For 8 crystals of four elements, the minimum direct gaps below were calculated with HSE06 using VASP. Geometries come from a prior relaxation with PBEsol. The mean atomic mass is taken from the formula, not from any calculation.

```
crystal    structure  mean atomic mass (u)  minimum direct gap (eV)
RbHClF          Ima2                  35.2                    6.573
SrLaScO4        I4mm                  47.9                    4.919
CsKNiF6        F-43m                  38.3                    4.360
BaTi2SnO6       Amm2                  44.8                    3.030
BaSn2PbO6       I4mm                  67.8                    2.706
HfTiPb2O6     P2_1/c                  73.7                    2.500
Zn3HgSeS3       P3m1                  71.5                    1.975
SrCaPCl       P4/mmm                  48.5                    0.782
```

Mean atomic mass and minimum direct gap tend to run opposite ways: a higher mean atomic mass mostly means a smaller minimum direct gap. HfTiPb2O6 and SrCaPCl run against the tendency. HfTiPb2O6 has the higher mean atomic mass, 73.7 u against 48.5 u, yet the larger minimum direct gap, 2.500 eV against 0.782 eV.